Using VASP 6.6.1 with r2SCAN+rVV10, we calculated the density and formation energy of 10 crystals of space group Cm. The results are tabulated here.

| crystal | density (g/cm³) | formation energy (eV/atom) |
|---|---|---|
| Na4Se5S | 3.63 | −0.7860 |
| W3Te5S | 9.03 | −0.2078 |
| Ga3BiTe2Se4 | 5.94 | −0.4259 |
| Cd4Te3S | 5.58 | −0.5533 |
| W4Te7Se | 9.37 | −0.1358 |
| Y3Sc2In3N8 | 6.47 | −1.3408 |
| Sn3Sb6Te11Se | 6.29 | −0.1781 |
| ZnCd3Se2S2 | 5.14 | −0.7848 |
| V4GeSn3 | 6.71 | 0.3064 |
| GeSn3Pb4 | 7.18 | 0.1876 |

- Crystals with a higher formation energy tend to have a higher density as well.
- This does not hold for Cd4Te3S and Y3Sc2In3N8: Cd4Te3S has the higher formation energy (−0.5533 eV/atom against −1.3408 eV/atom), but its density is lower (5.58 g/cm³ against 6.47 g/cm³).
- Densities range from 3.63 g/cm³ for Na4Se5S to 9.37 g/cm³ for W4Te7Se.